For 9 crystals of space group I4mm that contain platinum, the table gives elastic constant C33, longitudinal speed of sound and density. The values come from PET-OMat-S calculations run in UPET.

\begin{tabular}{lrrr}
\hline
crystal & C33 (GPa) & longitudinal speed of sound (km/s) & density (g/cm³) \\
\hline
CoNiPt & 249.9 & 4.830 & 13.7 \\
CoNiPtSi6 & 201.3 & 5.663 & 6.3 \\
Al4CoNiPt2 & 195.5 & 4.856 & 9.5 \\
Fe2CoPt2 & 229.8 & 4.426 & 14.0 \\
Fe2Ni2Pt & 262.8 & 5.157 & 11.5 \\
CoCuPt & 213.3 & 4.627 & 13.6 \\
SrPtSi3 & 170.3 & 4.995 & 6.5 \\
AlNiPt & 203.3 & 4.753 & 11.8 \\
YCdPt & 119.2 & 3.484 & 10.2 \\
\hline
\end{tabular}

The highest density in the table belongs to Fe2CoPt2, at 14.0 g/cm³, and the lowest to CoNiPtSi6, at 6.3 g/cm³. On the whole, density follows elastic constant C33: where the elastic constant C33 is higher, the density tends to be higher.

Compare CoNiPtSi6 with YCdPt. CoNiPtSi6 has the higher elastic constant C33, 201.3 GPa against 119.2 GPa, and still its density of 6.3 g/cm³ is lower than the 10.2 g/cm³ of YCdPt. Likewise, Fe2Ni2Pt has a higher elastic constant C33 than Fe2CoPt2, 262.8 GPa compared with 229.8 GPa, while its density is lower, with 11.5 g/cm³ for Fe2Ni2Pt and 14.0 g/cm³ for Fe2CoPt2. The elastic constant C33 barely separates CoNiPtSi6 (201.3 GPa) from AlNiPt (203.3 GPa), whereas the density does: 6.3 g/cm³ against 11.8 g/cm³.